### Calculated band gap and interlayer binding energy for sheets that contain tellurium

For this exercise we calculated the band gap and interlayer binding energy of 11 sheets that contain tellurium with rev-vdW-DF2, using Quantum ESPRESSO, and collected the results in the table.

| crystal | form | band gap (eV) | binding energy of the two layers (J/m²) |
|---|---|---|---|
| CoTe2 | parallel, Te over Co | 0.000 | 0.508 |
| PtTe | turned 180°, Te over Te | 0.000 | 0.391 |
| SnTeS | parallel, Te over Sn | 0.000 | 0.316 |
| SnSb2Te4 | turned 180°, Te over Sb | 0.401 | 0.314 |
| SnBiSbTe4 | turned 180°, Te over a deeper Te | 0.501 | 0.311 |
| PbSb2Te4 | parallel, Te over Sb | 0.508 | 0.298 |
| WTe2 | turned 180°, Te over a hollow | 1.099 | 0.283 |
| WTeSe | parallel, Te over Se | 0.800 | 0.230 |
| Sc2GeTe2Se2 | parallel, Se over Te | 0.000 | 0.183 |
| PbBi2Te4 | parallel, Te over Te | 0.872 | 0.171 |
| Bi2Te2Se | turned 180°, Te over Se | 0.515 | 0.164 |

With an interlayer binding energy of 0.316 J/m² and 0.311 J/m², SnTeS and SnBiSbTe4 are almost alike in this respect. Their band gap is not: 0.000 eV against 0.501 eV. Crystals with a higher interlayer binding energy mostly have a smaller band gap, although this is a tendency rather than a strict rule. The tendency does not hold for SnBiSbTe4 and Sc2GeTe2Se2. The interlayer binding energy of SnBiSbTe4 is higher, 0.311 J/m² against 0.183 J/m², but its band gap, 0.501 eV, is larger than that of Sc2GeTe2Se2, 0.000 eV.